Each of the 8 tantalum-doped crystals in the table was calculated with PBE+D3(BJ) in the unnamed code, and the columns give the substitution energy, change in volume per atom and density of states near the Fermi level that came out.

| crystal | crystal structure | defect | substitution energy (eV) | change in volume (%) | DOS within 0.4 eV of the Fermi level (states/eV per atom) |
|---|---|---|---|---|---|
| ZrHf2Te3Se3 | P3m1 | Ta-doped, cell of 36 atoms | 1.782 | -1.46 | 0.28 |
| HfNbS4 | P-3m1 | Ta-doped, cell of 24 atoms | -0.095 | 0.13 | 0.34 |
| HfTiTe4 | P-3m1 | Ta-doped, cell of 24 atoms | 1.472 | -1.61 | 0.43 |
| HfNbSnS6 | P3m1 | Ta-doped, cell of 36 atoms | 1.711 | -1.53 | 0.30 |
| NbWTeSe3 | P3m1 | Ta-doped, cell of 24 atoms | 0.222 | 0.12 | 0.46 |
| NbMoS4 | P-6m2 | Ta-doped, +3% biaxial strain in the (0001) plane, cell of 24 atoms | -0.062 | 0.17 | 0.36 |
| NbWTe2Se2 | P3m1 | Ta-doped, cell of 24 atoms | 0.219 | 0.15 | 0.45 |
| VWS4 | P-6m2 | Ta-doped, cell of 24 atoms | -0.513 | 1.17 | 0.40 |

The highest substitution energy belongs to Ta-doped ZrHf2Te3Se3 (1.782 eV), the lowest substitution energy to Ta-doped VWS4 (-0.513 eV). There is a tendency in the table: a higher substitution energy mostly comes with a smaller change in volume per atom. The tendency does not hold for Ta-doped ZrHf2Te3Se3 and Ta-doped HfTiTe4. The substitution energy of Ta-doped ZrHf2Te3Se3 is higher, 1.782 eV compared with 1.472 eV, but its change in volume per atom, -1.46 %, is larger than that of Ta-doped HfTiTe4, -1.61 %. Averaged over the 4 crystals that contain hafnium, the substitution energy is 1.218 eV. For the remaining crystals the average is -0.034 eV. Each defect is neutral, and its energy is counted for atoms exchanged with the pure elements.